### Table of density and mean nearest-neighbour distance for crystals of space group Pmn2_1

This entry covers 10 crystals of space group Pmn2_1. Their density and mean nearest-neighbour distance come from PBEsol calculations run in CP2K 2026.2. The column for the mean atomic mass is taken from the formula rather than from the calculations.

| crystal | density (g/cm³) | mean atomic mass (u) | mean nearest-neighbour distance (Å) |
|---|---|---|---|
| Ga2SeS | 4.3 | 63 | 2.3950 |
| ZrSiO4 | 4.9 | 31 | 1.8687 |
| Ba2CdHgS4 | 5.5 | 89 | 2.6643 |
| Ba2CdHgTe4 | 6.2 | 137 | 2.9471 |
| Ba2CdHgSe4 | 6.2 | 113 | 2.7854 |
| TiWO4 | 7.6 | 49 | 1.9368 |
| Hg2SeS | 7.7 | 128 | 2.5838 |
| Ba2CdHgO4 | 7.7 | 81 | 2.3573 |
| PdPtSi2 | 10.0 | 89 | 2.4329 |
| PtIrGe2 | 13.8 | 133 | 2.4846 |

The mean atomic mass mostly rises along with the mean nearest-neighbour distance. It does not hold for Ba2CdHgS4 and PtIrGe2. Here the crystal with the larger mean nearest-neighbour distance, Ba2CdHgS4 (2.6643 Å against 2.4846 Å), is also the one whose mean atomic mass is lower (89 u against 133 u).